Below, 8 crystals of three elements are listed together with their net spin moment per atom and formation energy, which were obtained from PBE+D3(BJ) calculations in VASP 6.6.1.

| crystal | structure | net moment per atom (μB) | formation energy (eV/atom) |
|---|---|---|---|
| ReW3S8 | P-6m2 | 0.0 | -0.799 |
| ZrReS4 | P-6m2 | 0.0 | -0.894 |
| GaCuO2 | P3m1 | 0.0 | -1.038 |
| Ti2I3Cl3 | Pm | 0.0 | -1.395 |
| TaReSe4 | P-6m2 | 0.1 | -0.471 |
| ReSnS4 | P2_1/m | 0.1 | -0.432 |
| VSbS4 | P3m1 | 0.2 | -0.497 |
| TiPTe3 | R-3 | 0.2 | -0.255 |

The formation energy ranges from -1.395 eV/atom for Ti2I3Cl3 to -0.255 eV/atom for TiPTe3. A tendency is seen for the net spin moment per atom to rise with the formation energy: a higher formation energy mostly goes with a larger net spin moment per atom. This tendency is not followed by ReSnS4 and VSbS4. Although ReSnS4 has the higher formation energy (-0.432 eV/atom, compared with -0.497 eV/atom for VSbS4), its net spin moment per atom of 0.1 μB is smaller than the 0.2 μB of VSbS4.